### Electron affinity and minimum direct gap of films that contain potassium

The following table covers 6 films that contain potassium. Their electron affinity and minimum direct gap are not measured values but results of PBE+D4 calculations that I carried out with VASP. All structures had first been relaxed using PBEsol.

```
crystal                crystal structure                    film  electron affinity (eV)  minimum direct gap (eV)
KCaCO3F(11-20)                         –   8 Å, O at the surface                    1.83                     3.92
KNaI2(11-20)                        R-3m                   9.4 Å                    2.07                     3.45
K3Ca3C3S2O7F3(11-20)                   –   8 Å, S at the surface                    2.14                     3.41
K3Ca3Se2C3O7F3(11-20)                  –  8 Å, Se at the surface                    2.26                     2.80
KTlCl2(10-10)                      P-3m1                  11.2 Å                    2.36                     3.68
K2ZnCdBi2(11-20)                   P-6m2                   9.6 Å                    3.18                     0.63
```

K2ZnCdBi2(11-20) has the largest electron affinity in the table, at 3.18 eV, while KCaCO3F(11-20) has the smallest, at 1.83 eV. A larger electron affinity usually goes with a smaller minimum direct gap in this table. The tendency does not hold for KTlCl2(10-10) and K3Ca3C3S2O7F3(11-20). The electron affinity is 2.36 eV for KTlCl2(10-10) and 2.14 eV for K3Ca3C3S2O7F3(11-20), so it is larger for KTlCl2(10-10), whereas the minimum direct gap of KTlCl2(10-10) (3.68 eV) is larger than that of K3Ca3C3S2O7F3(11-20) (3.41 eV).